Computed formation energy, shear modulus, transverse speed of sound and longitudinal speed of sound of selected crystals that contain lead

Below are the formation energy, shear modulus, transverse speed of sound and longitudinal speed of sound of 12 crystals that contain lead, each obtained from a MACE-MPA-0 calculation in MACE.

```
crystal,structure,formation energy (eV/atom),shear modulus (GPa),transverse speed of sound (km/s),longitudinal speed of sound (km/s)
SnPb2Te4,Ama2,-0.2732,4.26,0.805,1.79
ZnPb2Se2S,Cm,-0.5218,6.60,1.017,1.79
CsPbBr2Cl,P4/mmm,-1.5199,8.49,1.410,2.74
Mg2Pb,antifluorite,-0.0486,14.02,1.652,3.16
SnPb3Te4,Pm-3m,-0.3986,20.55,1.659,2.97
PbSe,rock salt,-0.5763,22.02,1.673,3.05
La4Sn2Pb,I-42d,-0.7387,23.22,1.821,3.09
CaPbO2,Pmma,-2.0359,23.92,1.880,3.42
Si4Ge3Sn2Pb2C5,Pm,0.5226,29.13,2.186,4.42
SiGePbN4,Pm,-0.0015,33.13,2.307,4.71
Ti3Pb2O8,C2/m,-2.6369,36.68,2.431,4.85
TaPbO3,cubic perovskite,-2.2086,60.93,2.403,4.98
```

In most cases, the shear modulus is higher where the transverse speed of sound is higher. Compare Ti3Pb2O8 and TaPbO3: transverse speed of sound 2.431 km/s against 2.403 km/s, shear modulus 36.68 GPa against 60.93 GPa. Despite the higher transverse speed of sound, Ti3Pb2O8 has the lower shear modulus. Of the listed crystals, 3 contain oxygen. Their mean transverse speed of sound is 2.238 km/s, against 1.614 km/s for the remainder.